## Outward shift of the neighbours, defect formation energy and maximum shift of a host atom of point defects in crystals that contain arsenic

Calculations with r2SCAN, run in the unnamed code, provide the outward shift of the neighbours, defect formation energy and maximum shift of a host atom of the 10 point defects in crystals that contain arsenic listed below.

```
crystal      crystal structure                                            defect  mean outward shift of neighbours (Å)  defect formation energy (eV)  max. shift of a host atom (Å)
Hf3As2S3                 P-62m                      Hf vacancy, cell of 23 atoms                                  0.17                          5.17                            0.6
Al2AsP                    P3m1        Al vacancy (site 5 of 6), cell of 47 atoms                                  0.09                          5.08                            0.3
Al3AsP2                   P3m1         P vacancy (site 1 of 2), cell of 23 atoms                                 -0.14                          4.51                            0.5
GaInAsP                   Pmm2        P vacancy (next to 4 Ga), cell of 23 atoms                                 -0.08                          3.14                            0.9
Al5GaAs3P3                P3m1                P-on-Ga antisite, cell of 48 atoms                                  0.02                          2.92                            0.0
In7As6P                     R3  P-on-In antisite (site 2 of 3), cell of 28 atoms                                 -0.10                          2.65                            0.1
BaZnAsF                 P4/nmm                      Zn vacancy, cell of 31 atoms                                 -0.01                          1.93                            0.1
Al4Ga4As3P5                 Cm  As-on-P antisite (site 1 of 5), cell of 32 atoms                                  0.05                          0.17                            0.1
Ga3AsP2                   P3m1  As-on-P antisite (site 2 of 2), cell of 24 atoms                                  0.05                          0.15                            0.1
AlGaAsN                   P3m1               Al-on-Ga antisite, cell of 36 atoms                                 -0.08                         -1.23                            0.1
```

Knowing the defect formation energy of a crystal in the table gives little indication of its outward shift of the neighbours. Among the crystals in the table, the Hf vacancy in Hf3As2S3 has the largest outward shift of the neighbours, at 0.17 Å, while the P vacancy in Al3AsP2 has the smallest, at -0.14 Å. All defects considered are neutral, with energies given for atoms exchanged with the pure elements.